Films that contain oxygen: calculated density of states near the Fermi level and surface energy

Table 1 lists the density of states near the Fermi level and surface energy of 10 films that contain oxygen. I calculated all values with PBE in CP2K.

```
crystal,crystal structure,film,DOS within 0.2 eV of the Fermi level (states/eV per atom),surface energy (J/m²)
IrO2(100),rutile,9.1 Å,0.81,1.989
WMoO4(010),Cmmm,3.5 Å,0.76,1.197
TiCuO2(11-20),R-3m,4.4 Å,0.33,0.974
Hf2CO(10-10),R-3m,3.8 Å,0.45,2.255
TiWO4(001),P2/c,7.3 Å,0.43,1.051
LiInO(110),P4/mmm,6.4 Å,0.18,0.426
LiNiO2(001),I4_1/amd,8.3 Å,0.48,1.321
YO(001),rock salt,14.5 Å,0.37,0.762
IrMoO5(010),Amm2,9.9 Å,0.31,0.680
Sr2VO4(001),I4/mmm,6.4 Å,0.41,0.620
```

I observe a general tendency for the density of states near the Fermi level to be higher in crystals whose surface energy is higher, with some exceptions. This does not hold for TiCuO2(11-20) and Sr2VO4(001). Although TiCuO2(11-20) has the higher surface energy (0.974 J/m² against 0.620 J/m²), its density of states near the Fermi level (0.33 states/eV per atom) is lower than that of Sr2VO4(001) (0.41 states/eV per atom). I also find the opposite behaviour for Hf2CO(10-10) and WMoO4(010), where the higher surface energy belongs to Hf2CO(10-10) (2.255 J/m², compared with 1.197 J/m² for WMoO4(010)) but the density of states near the Fermi level of Hf2CO(10-10), 0.45 states/eV per atom, is lower than the 0.76 states/eV per atom obtained for WMoO4(010).